Crystals that contain thallium: band gaps

The following table contains calculated band gaps for 6 crystals that contain thallium. The calculations used PBE+D3(BJ) as implemented in the unnamed plane-wave code. The mean atomic mass is not a result of the calculations. It follows from the chemical formula.

```
crystal   structure  mean atomic mass (u)  band gap (eV)
TlPt         P6/mmm                199.73            0.0
AlTlTeO2        R3m                 78.19            0.0
Tl2Te2O       P-3m1                135.99            0.0
Tl2S          P-3m1                146.94            0.4
TlCl      CsCl type                119.91            2.2
TlBr      rock salt                142.14            2.3
```

No clear relation between the mean atomic mass and the band gap is apparent in the table.